What follows is a table of band gap, shear modulus and longitudinal speed of sound for 15 crystals of space group Amm2, computed with r2SCAN in VASP 6.6.1.

```
crystal     band gap (eV)  shear modulus (GPa)  longitudinal speed of sound (km/s)
Si5Sn3               0.00                 43.1                                5.56
AlB3Sb4              0.20                 60.6                                5.51
Si5GeSn2             0.28                 51.6                                6.06
Si7Sn                0.38                 60.0                                7.43
AlIn3Sb2P2           0.39                 29.7                                4.46
B4SbP3               0.57                139.2                                9.04
AlIn3SbP3            0.67                 33.7                                4.88
AlB3P4               0.69                107.2                               10.05
Al3GaSb4             0.81                 33.0                                4.70
HfPN3                1.22                 71.9                                6.90
B4AsP3               1.32                164.0                               10.28
Al4As3P              1.64                 46.9                                6.48
AlIn3O4              1.76                 29.3                                5.08
Mg4AsBrCl4           3.02                 11.5                                4.42
AlB3N4               3.85                224.5                               13.42
```

- In general, a higher longitudinal speed of sound comes with a higher shear modulus in this table.
- Against the tendency, Al4As3P and AlB3Sb4 stand the other way round in shear modulus: Al4As3P has the higher longitudinal speed of sound (6.48 km/s vs. 5.51 km/s), but a shear modulus of 46.9 GPa, which is lower than 60.6 GPa.
- One more exception concerns AlIn3O4 and Al3GaSb4. The longitudinal speed of sound is 5.08 km/s for AlIn3O4 and 4.70 km/s for Al3GaSb4, so the longitudinal speed of sound of AlIn3O4 is higher. Even so, AlIn3O4 ends up with a shear modulus of 29.3 GPa, which is lower than the 33.0 GPa of Al3GaSb4.
- For Mg4AsBrCl4 the longitudinal speed of sound is 4.42 km/s, the lowest in the set, whereas AlB3N4 reaches 13.42 km/s, the highest.
- If you take the 5 crystals that contain boron, their longitudinal speed of sound averages 9.66 km/s, while the rest come to 5.60 km/s.